# Point defects in crystals that contain chlorine compared by maximum atomic spin moment and gap between filled and empty levels

Using the unnamed code, the maximum atomic spin moment and gap between filled and empty levels of 9 point defects in crystals that contain chlorine were calculated with PBE. The results are set out in the table below.

```
crystal       crystal structure                                                                               defect  max. spin moment of an atom (μB)  gap between filled and empty levels (eV)
CsCaCl3                    Cmmm                Ca vacancy, −1.5% biaxial strain in the (110) plane, cell of 29 atoms                             0.210                                      0.00
BaSrCa2N2Cl2                R3m                                                            S-doped, cell of 32 atoms                             0.285                                      0.00
Cs2Rb2BrCl3                Pmm2  Cs vacancy (site 2 of 2), +0.8% biaxial strain in the (100) plane, cell of 31 atoms                             0.120                                      0.00
Cs2PtCl6                  Fm-3m                                                         Cs vacancy, cell of 35 atoms                             0.091                                      0.00
LiAgCl2                  Pmn2_1           Cl interstitial, +0.5% biaxial strain in the (001) plane, cell of 33 atoms                             0.211                                      0.07
Cs2Tl2Cl3F3                 R3m                                                         Cl vacancy, cell of 29 atoms                             0.149                                      0.11
LaClO                    P4/nmm                                                            S-doped, cell of 48 atoms                             0.621                                      0.47
Pb2BrClF2                  P4mm                                                            S-doped, cell of 24 atoms                             0.689                                      0.53
ScCl3                         –                                                     S-doped, sheet, cell of 32 atoms                             0.601                                      0.91
```

By and large, gap between filled and empty levels and maximum atomic spin moment rise together in this table, with a larger gap between filled and empty levels usually meaning a larger maximum atomic spin moment. An exception is the Cl vacancy in Cs2Tl2Cl3F3: its gap between filled and empty levels is larger than that of S-doped BaSrCa2N2Cl2 (0.11 eV against 0.00 eV), yet its maximum atomic spin moment is smaller (0.149 μB against 0.285 μB).